**Comparison of point defects in crystals that contain oxygen by maximum atomic spin moment and density of states near the Fermi level**

Below are the maximum atomic spin moment and density of states near the Fermi level of 7 point defects in crystals that contain oxygen, obtained from PBE calculations in VASP.

| crystal | crystal structure | defect | max. spin moment of an atom (μB) | DOS within 0.4 eV of the Fermi level (states/eV per atom) |
|---|---|---|---|---|
| MoSnO4 | Cmmm | Sn vacancy, cell of 23 atoms | 0.9 | 0.21 |
| HfVO4 | Cmmm | Hf-on-V antisite, cell of 24 atoms | 1.2 | 0.33 |
| TaVO4 | Cmmm | V-on-Ta antisite, cell of 24 atoms | 1.7 | 0.47 |
| V2In2S3O3 | C2 | 16.7% Cl | 1.9 | 0.42 |
| VO2 | rutile | 25% Cr | 2.5 | 0.44 |
| Sr2MnFeO6 | Fm-3m | Cu-doped, cell of 40 atoms | 2.8 | 0.37 |
| GeFe2O4 | spinel | Ag-doped, cell of 28 atoms | 3.8 | 0.55 |

The smallest maximum atomic spin moment, 0.9 μB, belongs to the Sn vacancy in MoSnO4, and the largest, 3.8 μB, to Ag-doped GeFe2O4. Ordered by maximum atomic spin moment, the crystals fall roughly into the same order of density of states near the Fermi level. Compared with the V-on-Ta antisite in TaVO4, Cu-doped Sr2MnFeO6 has a larger maximum atomic spin moment (2.8 μB against 1.7 μB) but a lower density of states near the Fermi level (0.37 states/eV per atom against 0.47 states/eV per atom), contrary to the trend.